### Density of states near the Fermi level, mean nearest-neighbour distance and surface energy of films with (110) faces from calculation

Listed below are 8 films with (110) faces, each with its density of states near the Fermi level, mean nearest-neighbour distance and surface energy as calculated with PBE in CP2K.

```
crystal,crystal structure,film,DOS within 0.2 eV of the Fermi level (states/eV per atom),mean nearest-neighbour distance (Å),surface energy (J/m²)
Sn(110),I4_1/amd,6.3 Å,1.050,3.040,0.56
NiPtSi2(110),P4mm,9.2 Å,0.210,2.367,0.76
WGe2(110),I4/mmm,11.7 Å,0.578,2.607,1.62
TiAl(110),P4/mmm,14.0 Å,0.990,2.802,1.66
CoSi2(110),fluorite,5.7 Å,0.503,2.301,1.71
Pt(110),fcc,8.4 Å,2.100,2.722,1.99
Nb(110),bcc,14.0 Å,1.397,2.811,2.06
Mo(110),bcc,8.9 Å,0.954,2.668,2.89
```

With 2.100 states/eV per atom, Pt(110) has the highest density of states near the Fermi level in the table, and NiPtSi2(110) has the lowest, at 0.210 states/eV per atom. Broadly, the density of states near the Fermi level and the mean nearest-neighbour distance move in the same direction: the higher the one, the larger the other, with some exceptions. For Pt(110), the density of states near the Fermi level of 2.100 states/eV per atom exceeds the 1.050 states/eV per atom of Sn(110), yet its mean nearest-neighbour distance is smaller, 2.722 Å against 3.040 Å, contrary to the trend.